Here we turn to 15 films that contain oxygen. Their electron affinity and band gap, as listed in the table, come from calculations with r2SCAN performed in GPAW 26.7.0.

| crystal | crystal structure | film | electron affinity (eV) | band gap (eV) |
|---|---|---|---|---|
| HfO2(010) | Pca2_1 | 5.0 Å | 3.45 | 4.06 |
| YNbO4(010) | Imm2 | 9.9 Å | 3.07 | 3.89 |
| In2O3(0001) | R-3c | 12.1 Å | 4.60 | 1.80 |
| GeO2(100) | rutile | 11.1 Å | 6.04 | 2.75 |
| CaSO4(001) | Cmcm | 14.0 Å | 1.07 | 6.38 |
| LuPO4(110) | I4_1/amd | 9.6 Å | 2.48 | 5.33 |
| YScO3(010) | P2_1/m | 7.5 Å | 1.20 | 3.83 |
| Ta2O5(010) | Cmmm | 19.7 Å | 4.48 | 1.40 |
| MgTiO3(001) | C2/m | 19.1 Å | 3.46 | 3.31 |
| BiPO4(001) | Cmcm | 3.6 Å | 3.82 | 3.56 |
| Nb2O5(010) | Pmmn | 19.5 Å | 4.46 | 1.62 |
| NbAlO4(001) | C2/m | 6.2 Å | 2.98 | 4.15 |
| TiO2(001) | I4_1/amd | 7.2 Å | 4.56 | 1.93 |
| SnO2(001) | Fd-3m | 11.2 Å | 4.90 | 1.64 |
| CsClO4(001) | F-43m | 16.2 Å | 1.09 | 6.31 |

The largest electron affinity in the table, 6.04 eV, belongs to GeO2(100), whereas CaSO4(001) has the smallest, 1.07 eV. The table shows a general tendency for the electron affinity to decrease with increasing band gap, even if individual crystals depart from it. The tendency is not without exceptions. Thus GeO2(100) has a larger band gap than Ta2O5(010) (2.75 eV against 1.40 eV), yet its electron affinity is larger: 6.04 eV compared with 4.48 eV. A further exception is provided by HfO2(010) and YScO3(010). Although HfO2(010) has the larger band gap (4.06 eV against 3.83 eV), its electron affinity is larger than that of YScO3(010) (3.45 eV against 1.20 eV).